## Point defects in crystals that contain scandium compared by density of states near the Fermi level and change in volume per atom

The table lists the density of states near the Fermi level and change in volume per atom of 10 point defects in crystals that contain scandium, calculated with PBE in VASP 6.6.1.

| crystal | crystal structure | defect | DOS within 0.4 eV of the Fermi level (states/eV per atom) | change in volume (%) |
|---|---|---|---|---|
| ScRuP | P-62m | 16.7% Hf | 0.4 | 0.08 |
| ScCd3 | P6_3/mmc | Ta-doped, cell of 24 atoms | 0.6 | -1.66 |
| ScRu2 | P6_3/mmc | 8.33% Hf | 1.1 | -0.07 |
| ScZr | P3m1 | 20% W | 1.4 | -4.44 |
| ScOs2 | P6_3/mmc | 25% Zr | 0.9 | 0.29 |
| ScNi2 | cubic Laves | 6.25% Cu | 0.8 | 0.54 |
| ScCoSn | Fmmm | 25% Ni | 1.0 | 0.26 |
| ScFeGe | P-62m | Ru-doped, cell of 27 atoms | 0.9 | 0.76 |
| Sc2Nb2BC | Cm | 25% Hf | 0.5 | -0.72 |
| Sc3P2 | P4/m | 6.25% As | 0.8 | 0.47 |

Of all entries, ScZr with 20% W has the highest density of states near the Fermi level, at 1.4 states/eV per atom, and ScRuP with 16.7% Hf the lowest density of states near the Fermi level, at 0.4 states/eV per atom. The data give no clear link between the density of states near the Fermi level and the change in volume per atom.